Band gaps across crystals with the cubic perovskite structure that contain oxygen

This brief covers 7 crystals with the cubic perovskite structure that contain oxygen. The band gaps in the table come from my r2SCAN+SOC calculations in VASP 6.6.1. All calculations start from structures relaxed with r2SCAN. Unlike the other columns, the mean atomic mass follows from the formula alone.

| crystal | mean atomic mass (u) | band gap (eV) |
|---|---|---|
| SrVO3 | 37.31 | 0.00 |
| BaCeO3 | 65.09 | 2.30 |
| BaTiO3 | 46.64 | 2.17 |
| SrSnO3 | 50.87 | 2.07 |
| BaIrO3 | 75.51 | 0.00 |
| SrTiO3 | 36.70 | 2.26 |
| BaMoO3 | 56.26 | 0.00 |

In this table, the band gap and the mean atomic mass show no clear relation. For BaCeO3 and SrTiO3, a near match in band gap (2.30 eV, 2.26 eV) comes with a clear gap in mean atomic mass (65.09 u, 36.70 u).